# Point defects in crystals that contain selenium and their distance to the site's neighbours and maximum gap near the Fermi level

For 12 point defects in crystals that contain selenium, we compute the distance to the site's neighbours and maximum gap near the Fermi level with PBEsol, using the unnamed code, and collect the results in the table below.

```
crystal,crystal structure,defect,mean distance to neighbours (Å),max. gap near the Fermi level (eV)
MgPSe3,–,"S-doped, sheet, cell of 40 atoms",2.04,2.0
In2SeS,–,"Sb-doped, sheet, cell of 36 atoms",2.83,1.3
Cu2ZnSnSe4,I-4,"Cd-doped, cell of 32 atoms",2.60,0.3
Cs2SeBr6,Fm-3m,"Ba-doped, cell of 36 atoms",3.58,1.6
Li2In2SeS3,C2,25% Sn,2.61,1.2
Zn6TeSe3S2,P2,"N-doped, cell of 24 atoms",1.97,0.3
CdSe,zinc blende,"Mg-doped, cell of 32 atoms",2.58,0.6
Zn5TeSe2S2,Imm2,"Sb-doped, cell of 30 atoms",2.54,1.0
Mg2CdSe3,Cc,"P-doped, cell of 36 atoms",2.52,1.5
Mg2ZnSe2S,Cmc2_1,"Hg-doped, cell of 48 atoms",2.58,2.2
Zr3HfSe8,–,"Cl-doped, sheet, cell of 36 atoms",2.80,0.8
Ga2TeSe2,I4_1md,"P-doped, cell of 30 atoms",2.34,1.3
```

The distance to the site's neighbours ranges from 1.97 Å for N-doped Zn6TeSe3S2 up to 3.58 Å for Ba-doped Cs2SeBr6. We find no clear connection between the maximum gap near the Fermi level and the distance to the site's neighbours of these crystals. If we split the table, the 3 crystals that contain tellurium reach a mean distance to the site's neighbours of 2.28 Å, and the rest reach 2.68 Å.